For 12 crystals that contain nitrogen I calculated the mean nearest-neighbour distance and formation energy with AM05, using Quantum ESPRESSO. The results are in the table. The mean atomic mass column comes straight from the formula, not from the calculations.

```json
[
  {"crystal": "LaN (P6_3/mmc)", "mean atomic mass (u)": 76.46, "mean nearest-neighbour distance (Å)": 2.466, "formation energy (eV/atom)": -1.2518},
  {"crystal": "Si3N4 (Fd-3m)", "mean atomic mass (u)": 20.04, "mean nearest-neighbour distance (Å)": 1.808, "formation energy (eV/atom)": -1.0747},
  {"crystal": "Hf3CdN4 (Pm-3m)", "mean atomic mass (u)": 87.99, "mean nearest-neighbour distance (Å)": 2.272, "formation energy (eV/atom)": -1.2292},
  {"crystal": "TaNb3N4 (P-6m2)", "mean atomic mass (u)": 64.46, "mean nearest-neighbour distance (Å)": 2.189, "formation energy (eV/atom)": -1.2283},
  {"crystal": "MgHf3N4 (Pm-3m)", "mean atomic mass (u)": 76.98, "mean nearest-neighbour distance (Å)": 2.232, "formation energy (eV/atom)": -1.7091},
  {"crystal": "Zr2HfCN2 (P3m1)", "mean atomic mass (u)": 66.83, "mean nearest-neighbour distance (Å)": 2.274, "formation energy (eV/atom)": -1.5781},
  {"crystal": "HfN (NiAs type)", "mean atomic mass (u)": 96.25, "mean nearest-neighbour distance (Å)": 2.251, "formation energy (eV/atom)": -1.8101},
  {"crystal": "Ti2N (CdI2 type)", "mean atomic mass (u)": 36.58, "mean nearest-neighbour distance (Å)": 2.070, "formation energy (eV/atom)": -1.3662},
  {"crystal": "TaNbN2 (P-6m2)", "mean atomic mass (u)": 75.47, "mean nearest-neighbour distance (Å)": 2.212, "formation energy (eV/atom)": -1.2567},
  {"crystal": "ZrSiCN (P4/mmm)", "mean atomic mass (u)": 36.33, "mean nearest-neighbour distance (Å)": 2.159, "formation energy (eV/atom)": -0.4139},
  {"crystal": "ZrNbCN (P4/mmm)", "mean atomic mass (u)": 52.54, "mean nearest-neighbour distance (Å)": 2.244, "formation energy (eV/atom)": -1.1794},
  {"crystal": "TiNbN2 (P-6m2)", "mean atomic mass (u)": 42.20, "mean nearest-neighbour distance (Å)": 2.163, "formation energy (eV/atom)": -1.3901}
]
```

The mean nearest-neighbour distance ranges from 1.808 Å for Si3N4 to 2.466 Å for LaN. On the whole, the mean atomic mass is higher where the mean nearest-neighbour distance is larger. LaN and HfN go against this. LaN has the larger mean nearest-neighbour distance of the two, 2.466 Å compared with 2.251 Å, but its mean atomic mass, 76.46 u, is lower than the 96.25 u of HfN. Zr2HfCN2 and MgHf3N4 also go against the trend: Zr2HfCN2 has the larger mean nearest-neighbour distance (2.274 Å against 2.232 Å), yet its mean atomic mass is lower, 66.83 u against 76.98 u for MgHf3N4. Similar mean nearest-neighbour distance does not mean similar mean atomic mass here: HfN (2.251 Å, 96.25 u) and ZrNbCN (2.244 Å, 52.54 u).